The table below lists the surface energy and mean nearest-neighbour distance of 12 films that contain lead, calculated with PBE in Quantum ESPRESSO.

| crystal | crystal structure | film | surface energy (J/m²) | mean nearest-neighbour distance (Å) |
|---|---|---|---|---|
| Hf2SiPb(100) | Pmn2_1 | 7.9 Å | 1.214 | 2.739 |
| SiPb(11-20) | wurtzite | 8.8 Å | 0.533 | 2.697 |
| Cd2CuAuPb2(110) | F222 | 7.1 Å | 0.478 | 2.771 |
| Pb5Te2Se3(100) | C2/m | 6.5 Å | 0.365 | 2.921 |
| MgPb(001) | C2/m | 21.4 Å | 0.358 | 3.173 |
| Pb4SeS3(10-10) | R-3m | 4.9 Å | 0.236 | 2.777 |
| PdSn2Pb2(100) | P2/c | 6.0 Å | 0.214 | 2.842 |
| PbF2(111) | fluorite | 6.9 Å | 0.184 | 2.451 |
| SnPb4Se3S2(11-20) | R-3m | 4.3 Å | 0.164 | 2.752 |
| SnPb4Te4Se(11-20) | R3m | 4.6 Å | 0.161 | 2.976 |
| Cs2PbCl6(110) | Fm-3m | 15.3 Å | 0.073 | 2.826 |
| GePb2C(11-20) | R3m | 6.2 Å | −0.293 | 2.188 |

- The surface energy does not follow the mean nearest-neighbour distance in any clear way here.
- The surface energy ranges from −0.293 J/m² for GePb2C(11-20) up to 1.214 J/m² for Hf2SiPb(100).
- For Hf2SiPb(100) the mean nearest-neighbour distance is 2.739 Å and the surface energy 1.214 J/m². For Cd2CuAuPb2(110) these are 2.771 Å and 0.478 J/m²: nearly the same mean nearest-neighbour distance, clearly different surface energy.